## Results for crystals of space group P3m1: density and isotopically pure lattice thermal conductivity at 300 K

Calculated values of density and isotopically pure lattice thermal conductivity at 300 K follow for 7 crystals of space group P3m1. Method: PET-OMAD-S. Program: UPET 0.3.1.

| crystal | density (g/cm³) | lattice thermal conductivity at 300 K, single isotopes (W/(m K)) |
|---|---|---|
| AlGa3P4 | 3.70 | 50.49 |
| GaB2As3 | 5.35 | 51.55 |
| Ga2In4As3P3 | 5.07 | 13.17 |
| B8PN7 | 3.39 | 210.19 |
| YScInN3 | 6.37 | 8.45 |
| SiGe5 | 4.87 | 36.73 |
| GaB2Sb3 | 6.04 | 27.38 |

YScInN3 has the highest density in the table, at 6.37 g/cm³. B8PN7 has the lowest, at 3.39 g/cm³. The trend is negative. Crystals whose density is higher usually show a lower isotopically pure lattice thermal conductivity at 300 K. An exception: GaB2As3 has a higher density than SiGe5 (5.35 g/cm³, 4.87 g/cm³), but a higher isotopically pure lattice thermal conductivity at 300 K (51.55 W/(m K), 36.73 W/(m K)). The 3 crystals that contain phosphorus have a mean density of 4.05 g/cm³. The others average 5.66 g/cm³.